Calculated minimum optical phonon frequency and mean nearest-neighbour distance of crystals of space group I4/mmm that contain silver

Calculations with PBEsol in VASP 6.6.1 provided the minimum optical phonon frequency and mean nearest-neighbour distance of the 16 crystals of space group I4/mmm that contain silver listed here.

```json
[
  {"crystal": "NiAg2", "min. optical phonon at Γ (cm⁻¹)": 109.9, "mean nearest-neighbour distance (Å)": 2.6413},
  {"crystal": "Ag3BrCl2", "min. optical phonon at Γ (cm⁻¹)": 25.4, "mean nearest-neighbour distance (Å)": 2.6971},
  {"crystal": "AgSn3", "min. optical phonon at Γ (cm⁻¹)": 43.8, "mean nearest-neighbour distance (Å)": 3.1888},
  {"crystal": "Ti2Ag", "min. optical phonon at Γ (cm⁻¹)": 131.3, "mean nearest-neighbour distance (Å)": 2.8060},
  {"crystal": "Ta2Ag3", "min. optical phonon at Γ (cm⁻¹)": 68.2, "mean nearest-neighbour distance (Å)": 2.8222},
  {"crystal": "CdAg2", "min. optical phonon at Γ (cm⁻¹)": 126.5, "mean nearest-neighbour distance (Å)": 2.8378},
  {"crystal": "Al4Ag", "min. optical phonon at Γ (cm⁻¹)": 67.1, "mean nearest-neighbour distance (Å)": 2.8147},
  {"crystal": "BaAg2S2", "min. optical phonon at Γ (cm⁻¹)": 47.2, "mean nearest-neighbour distance (Å)": 2.7643},
  {"crystal": "Ag3IBr2", "min. optical phonon at Γ (cm⁻¹)": 24.9, "mean nearest-neighbour distance (Å)": 2.8110},
  {"crystal": "YAg2B2C", "min. optical phonon at Γ (cm⁻¹)": 66.7, "mean nearest-neighbour distance (Å)": 1.9461},
  {"crystal": "Zr2Ag", "min. optical phonon at Γ (cm⁻¹)": 118.8, "mean nearest-neighbour distance (Å)": 2.9877},
  {"crystal": "CuAgSn", "min. optical phonon at Γ (cm⁻¹)": 66.4, "mean nearest-neighbour distance (Å)": 2.6900},
  {"crystal": "Hf2Ag", "min. optical phonon at Γ (cm⁻¹)": 109.3, "mean nearest-neighbour distance (Å)": 2.9661},
  {"crystal": "Mg2Ag", "min. optical phonon at Γ (cm⁻¹)": 156.5, "mean nearest-neighbour distance (Å)": 2.8258},
  {"crystal": "BaAg2As2", "min. optical phonon at Γ (cm⁻¹)": -29.2, "mean nearest-neighbour distance (Å)": 2.8230},
  {"crystal": "Ag3Sn", "min. optical phonon at Γ (cm⁻¹)": 88.9, "mean nearest-neighbour distance (Å)": 2.9368}
]
```

The mean nearest-neighbour distance does not follow the minimum optical phonon frequency in any clear way here. Along Ti2Ag 131.3 cm⁻¹, Zr2Ag 118.8 cm⁻¹, Hf2Ag 109.3 cm⁻¹, where a single element moves down its group, the minimum optical phonon frequency drops at each step. The minimum optical phonon frequency hardly distinguishes YAg2B2C from CuAgSn, at 66.7 cm⁻¹ and 66.4 cm⁻¹. The mean nearest-neighbour distance, at 1.9461 Å and 2.6900 Å, does. The highest minimum optical phonon frequency belongs to Mg2Ag (156.5 cm⁻¹). The lowest belongs to BaAg2As2 (−29.2 cm⁻¹). Where the table lists a negative phonon frequency, the mode is imaginary. The corresponding structure is therefore not stable in this form.